This page collects calculated minimum direct gap and mean nearest-neighbour distance for 9 crystals of four elements. The calculations were carried out in Quantum ESPRESSO 7.5 at the vdW-DF3-opt2 level. The mean atomic mass is not a calculated result but follows from the formula.

```
crystal      structure  mean atomic mass (u)  minimum direct gap (eV)  mean nearest-neighbour distance (Å)
H4CN2O        P2_12_12                  7.51                    5.247                               1.0912
TiGeN2O             Cc                 32.90                    2.750                               1.8091
KAs4IO6         P6/mmm                 46.81                    2.798                               2.1009
LiGaSeS     I2_12_12_1                 46.92                    2.396                               2.3647
Li2Ga2TeS3          C2                 47.14                    2.364                               2.3708
MgCu2SnS4        I-42m                 49.79                    0.172                               2.3424
LiInSeS     I2_12_12_1                 58.20                    1.764                               2.4680
Ba3Zr2HfO9       P-3m1                 61.13                    3.522                               2.2689
HfBeAg2S4        I-42m                 66.44                    1.856                               2.2626
```

In general, the minimum direct gap is smaller where the mean nearest-neighbour distance is larger. LiGaSeS and HfBeAg2S4 go against this. Although the mean nearest-neighbour distance of LiGaSeS (2.3647 Å) is larger than that of HfBeAg2S4 (2.2626 Å), a larger minimum direct gap is obtained for LiGaSeS: 2.396 eV against 1.856 eV.

Of all crystals in the table, H4CN2O has the smallest mean nearest-neighbour distance (1.0912 Å) and LiInSeS the largest (2.4680 Å). Li2Ga2TeS3 and MgCu2SnS4 are almost alike in mean nearest-neighbour distance (2.3708 Å, 2.3424 Å) but clearly apart in minimum direct gap (2.364 eV, 0.172 eV).